Listed below are 12 films that contain tungsten together with their mean nearest-neighbour distance and surface energy, as calculated with PET-OMat-S using UPET 0.3.1.

```
crystal       crystal structure    film  mean nearest-neighbour distance (Å)  surface energy (J/m²)
W2Mo(001)                I4/mmm   4.7 Å                                2.630                  3.818
WMo(010)                   Cmmm   8.9 Å                                2.671                  3.006
TaW2Mo(001)                C2/c   9.0 Å                                2.687                  2.937
NbWMo(010)                 Fmm2  11.4 Å                                2.724                  2.741
Ta2WMo2(010)                 Cm   4.5 Å                                2.577                  2.667
WP(100)                  I4_1md   4.8 Å                                2.412                  2.283
TiW(010)                   Cmmm   6.8 Å                                2.696                  2.220
WMoSi4(100)                C2/m  11.7 Å                                2.562                  2.188
WSi2(101)                I4/mmm   8.9 Å                                2.575                  2.118
Cu5W(10-10)              P6_322  11.7 Å                                2.525                  2.091
WO3(11-20)               P6/mmm   4.9 Å                                1.852                  1.851
W2MoSi6(001)               C222  19.8 Å                                2.527                  1.640
```

Among these crystals, NbWMo(010) has the largest mean nearest-neighbour distance, at 2.724 Å, and WO3(11-20) the smallest, at 1.852 Å. A crystal with a larger mean nearest-neighbour distance usually also has a higher surface energy, with some exceptions. NbWMo(010) and W2Mo(001) run against this tendency. NbWMo(010) has the larger mean nearest-neighbour distance of the two (2.724 Å and 2.630 Å), while its surface energy is lower (2.741 J/m² and 3.818 J/m²).